The calculations cover 11 crystals that contain lead. They were run with r2SCAN+rVV10 in VASP 6.6.1. The table collects the resulting shear modulus and volume per atom. The column for mean atomic mass comes from the chemical formula alone.

```
crystal,structure,mean atomic mass (u),shear modulus (GPa),volume per atom (Å³)
PbI2,P3m1,154,6.75,42.7
SnPbI4,R-3m,139,7.07,41.6
PbBr2,P3m1,122,7.05,35.2
BaPbBi2,P4/mmm,191,17.71,33.4
Pb3Te2Se,P-3m1,159,27.99,32.4
HgPbTe2,P4/mmm,166,17.40,31.1
Sc3PbB,Pm-3m,71,72.98,20.4
MgPbO2,P4mm,66,16.70,17.2
PbF2,fluorite,82,24.50,17.1
SnPb3O6,R3,84,26.30,16.6
PbAs2O6,P-31m,50,63.72,12.6
```

The shear modulus and the volume per atom tend to move in opposite directions. A higher shear modulus mostly comes with a smaller volume per atom. Compare Pb3Te2Se with MgPbO2. The shear modulus of Pb3Te2Se is higher, 27.99 GPa against 16.70 GPa. But the volume per atom of Pb3Te2Se is larger, 32.4 Å³ against 17.2 Å³. Of all crystals in the table, Sc3PbB has the highest shear modulus, at 72.98 GPa. The lowest shear modulus belongs to PbI2, at 6.75 GPa.